The band gap, work function and surface energy given below for 8 films that contain magnesium were obtained from PBEsol calculations performed with GPAW 26.7.0.

\begin{tabular}{lrrrrr}
\hline
crystal & crystal structure & film & band gap (eV) & work function (eV) & surface energy (J/m²) \\
\hline
Mg3Cd(10-11) & P6\_3/mmc & 3.7 Å & 0.0 & 3.6 & 0.871 \\
Mg3Sn(0001) & P6\_3/mmc & 10.3 Å & 0.0 & 3.7 & 0.540 \\
Mg3Bi(111) & Cu3Au type & 7.9 Å & 0.0 & 3.7 & 0.530 \\
Mg2Cu3Si(10-10) & P6\_3/mmc & 8.6 Å & 0.0 & 4.0 & 1.380 \\
MgZn3O4(010) & Amm2 & 3.9 Å & 0.0 & 5.6 & 2.880 \\
Mg2AgPt(110) & P4/mmm & 6.6 Å & 0.0 & 4.1 & 1.166 \\
Sr5Mg(10-10) & R32 & 6.0 Å & 0.0 & 2.6 & 0.373 \\
MgAu2Sn2Pb(11-20) & R3m & 6.9 Å & 0.0 & 4.1 & 0.797 \\
\hline
\end{tabular}

As a rule, though not in every case, the work function is larger for crystals whose surface energy is higher. Mg3Cd(10-11) and Mg3Sn(0001) provide a counterexample. The surface energy of Mg3Cd(10-11) is higher (0.871 J/m² against 0.540 J/m²), but the work function of Mg3Cd(10-11) is smaller (3.6 eV against 3.7 eV). The values of surface energy span the interval between 0.373 J/m², for Sr5Mg(10-10), and 2.880 J/m², for MgZn3O4(010).